Listed below are the ionisation energy and surface energy of 16 films that contain germanium. The numbers come from calculations with PBEsol as the method and the unnamed code as the code.

| crystal | crystal structure | film | ionisation energy (eV) | surface energy (J/m²) |
|---|---|---|---|---|
| MgAg2GeTe4(100) | I-42m | 12.7 Å | 5.46 | 0.42 |
| GeSnPb3C3(11-20) | P3m1 | 3.9 Å | 4.77 | 0.72 |
| Ca2Ge3O8(110) | C2/m | 10.3 Å | 6.43 | 0.98 |
| LiGeBO4(100) | I-4 | 11.3 Å | 7.22 | 1.50 |
| Sc2Ge2Te4Se(010) | Cm | 11.5 Å | 4.89 | 0.23 |
| Si4GeC(110) | P-1 | 13.8 Å | 4.85 | 1.94 |
| SiGeO4(100) | Pmn2_1 | 8.3 Å | 6.88 | 2.26 |
| CaCdGeP2(11-20) | P6_3mc | 4.0 Å | 4.42 | 0.63 |
| Zn2GeSnAs4(100) | I-4 | 14.4 Å | 5.01 | 0.83 |
| Ge2Sn3C(11-20) | P3m1 | 4.1 Å | 4.55 | 0.51 |
| Ge2BiSbTe5(010) | Cm | 6.1 Å | 4.48 | 0.17 |
| CdGeAsP(11-20) | R3m | 10.2 Å | 4.85 | 0.31 |
| Ti2Pt2SiGe(11-20) | R3m | 8.3 Å | 4.28 | 2.22 |
| SrCoGe2O6(001) | C2/c | 5.3 Å | 4.82 | 0.94 |
| SiGe6C(11-20) | P3m1 | 9.5 Å | 4.49 | 0.76 |
| HfPtGe2(100) | Pmn2_1 | 3.8 Å | 4.23 | 1.39 |

Between the surface energy and the ionisation energy, no consistent trend can be seen here. SiGeO4(100) and Ti2Pt2SiGe(11-20) have nearly the same surface energy, 2.26 J/m² and 2.22 J/m², but clearly different ionisation energy: 6.88 eV against 4.28 eV. The 4 crystals that contain silicon have a mean surface energy of 1.79 J/m², the others one of 0.72 J/m². Of all crystals in the table, SiGeO4(100) has the highest surface energy, at 2.26 J/m², and Ge2BiSbTe5(010) the lowest, at 0.17 J/m².